## Computed maximum shift of a host atom and outward shift of the neighbours of point defects in crystals that contain nickel

We report the maximum shift of a host atom and outward shift of the neighbours of 10 point defects in crystals that contain nickel. All values were obtained from PET-OMat-S calculations performed with UPET 0.3.1.

| crystal | crystal structure | defect | max. shift of a host atom (Å) | mean outward shift of neighbours (Å) |
|---|---|---|---|---|
| NiN2O6 | Pa-3 | N vacancy, cell of 35 atoms | 1.264 | -0.389 |
| Zr2NiPtSn2 | R3m | Ni-on-Sn antisite (10-fold site), cell of 24 atoms | 0.148 | -0.052 |
| LaNi2Si | R-3m | Si vacancy, cell of 31 atoms | 0.033 | -0.027 |
| Al3Ni2Cu | Cmmm | Ni-on-Cu antisite, cell of 24 atoms | 0.039 | -0.014 |
| CoNiPt | I4mm | Ni-on-Co antisite, cell of 27 atoms | 0.038 | 0.013 |
| Ni2Pt2Si3Ge | Pm | Si vacancy (next to 4 Ni, 2 Pt and 2 Si), cell of 31 atoms | 0.154 | 0.047 |
| Mn2NiO3 | P-3m1 | Mn-on-Ni antisite, cell of 48 atoms | 0.056 | 0.054 |
| Ni3SO6 | R3 | Ni vacancy (site 2 of 3), cell of 39 atoms | 0.142 | 0.080 |
| CoNi2Si6 | P-3m1 | Si-on-Ni antisite, cell of 36 atoms | 0.118 | 0.115 |
| AlNi2SbO6 | R3 | Al vacancy, cell of 39 atoms | 0.203 | 0.157 |

The largest outward shift of the neighbours in the table, 0.157 Å, belongs to the Al vacancy in AlNi2SbO6, and the smallest, -0.389 Å, to the N vacancy in NiN2O6. No consistent trend connects the outward shift of the neighbours with the maximum shift of a host atom in the present data.